We collect here the Young's modulus, longitudinal speed of sound, Poisson's ratio and transverse speed of sound of 16 crystals of three elements. Each value was computed with vdW-DF3-opt2 using Quantum ESPRESSO.

| crystal | structure | Young's modulus (GPa) | longitudinal speed of sound (km/s) | Poisson's ratio | transverse speed of sound (km/s) |
|---|---|---|---|---|---|
| ScAlO3 | R3c | 258 | 8.94 | 0.27 | 5.03 |
| Zr2CN | P4/mmm | 432 | 8.34 | 0.21 | 5.07 |
| ZnCuO2 | P4/mmm | 148 | 6.11 | 0.37 | 2.79 |
| Zn2BeS3 | Imm2 | 108 | 6.09 | 0.28 | 3.37 |
| Zn3CdO4 | Pm-3m | 156 | 5.84 | 0.34 | 2.86 |
| Y3MgO | Pm-3m | 121 | 5.49 | 0.22 | 3.28 |
| InNi2Cu | P4/mmm | 175 | 5.09 | 0.31 | 2.65 |
| GaInS3 | P6_3/mmc | 68 | 4.99 | 0.35 | 2.41 |
| TiPtGe | half-Heusler | 160 | 4.90 | 0.33 | 2.45 |
| PtIrSi | half-Heusler | 240 | 4.89 | 0.34 | 2.42 |
| Ca3SnSe4 | Pm-3m | 81 | 4.65 | 0.25 | 2.69 |
| La3MgO | Pm-3m | 85 | 4.26 | 0.26 | 2.42 |
| InNiSb | half-Heusler | 88 | 4.03 | 0.33 | 2.03 |
| GaAgSe2 | P-4m2 | 44 | 3.71 | 0.37 | 1.69 |
| GaAgTe2 | P-4m2 | 38 | 3.31 | 0.36 | 1.55 |
| HgCdSe2 | P-4m2 | 35 | 3.12 | 0.38 | 1.39 |

At 432 GPa, the Young's modulus of Zr2CN is the highest in the set. At 35 GPa, that of HgCdSe2 is the lowest. The data show a tendency for the Young's modulus and the longitudinal speed of sound to move together. A crystal with a higher Young's modulus mostly has a higher longitudinal speed of sound. PtIrSi runs against this tendency when compared with Zn2BeS3. Its Young's modulus is higher, with 240 GPa as opposed to 108 GPa. Its longitudinal speed of sound, however, is lower, with 4.89 km/s as opposed to 6.09 km/s. Another exception involves InNi2Cu and ZnCuO2. Here InNi2Cu has a higher Young's modulus, 175 GPa versus 148 GPa. Its longitudinal speed of sound of 5.09 km/s is still lower than the 6.11 km/s of ZnCuO2. Crystals that contain gallium number 3 in this table. Their mean Young's modulus is 50 GPa, compared with 161 GPa for the others.